Table of volume per atom and maximum atomic spin moment for crystals of four elements

For 9 crystals of four elements, the volume per atom and maximum atomic spin moment were calculated with PBEsol in VASP and collected in the table below. The mean atomic mass in the table was not a result of the calculations but followed from the formula.

<table>
<tr><th>crystal</th><th>mean atomic mass (u)</th><th>volume per atom (Å³)</th><th>max. spin moment of an atom (μB)</th></tr>
<tr><td>TiTa2NbO8 (P-1)</td><td>52.6</td><td>11.40</td><td>0.09</td></tr>
<tr><td>FeNiPBr (P3m1)</td><td>56.4</td><td>14.26</td><td>0.31</td></tr>
<tr><td>La2GaRuO6 (P4/mmm)</td><td>54.5</td><td>11.82</td><td>0.34</td></tr>
<tr><td>La4NiCuO8 (Cmmm)</td><td>57.6</td><td>13.93</td><td>0.40</td></tr>
<tr><td>TiV2WO8 (Pm)</td><td>38.5</td><td>10.32</td><td>1.47</td></tr>
<tr><td>NdLu2YO6 (R32)</td><td>67.9</td><td>13.71</td><td>2.82</td></tr>
<tr><td>MnSnBiN (P3m1)</td><td>99.2</td><td>21.21</td><td>3.64</td></tr>
<tr><td>MnAgPtPb (P4/nmm)</td><td>141.3</td><td>17.92</td><td>3.88</td></tr>
<tr><td>EuTiSO2 (P4/mmm)</td><td>52.8</td><td>14.65</td><td>6.49</td></tr>
</table>

MnSnBiN came out with the largest volume per atom (21.21 Å³), while TiV2WO8 had the smallest (10.32 Å³). In most pairs of crystals, the one with the higher mean atomic mass also had the larger volume per atom. NdLu2YO6 and EuTiSO2 did not fit this. The mean atomic mass of NdLu2YO6 was higher (67.9 u against 52.8 u), but its volume per atom, 13.71 Å³, was smaller than the 14.65 Å³ of EuTiSO2.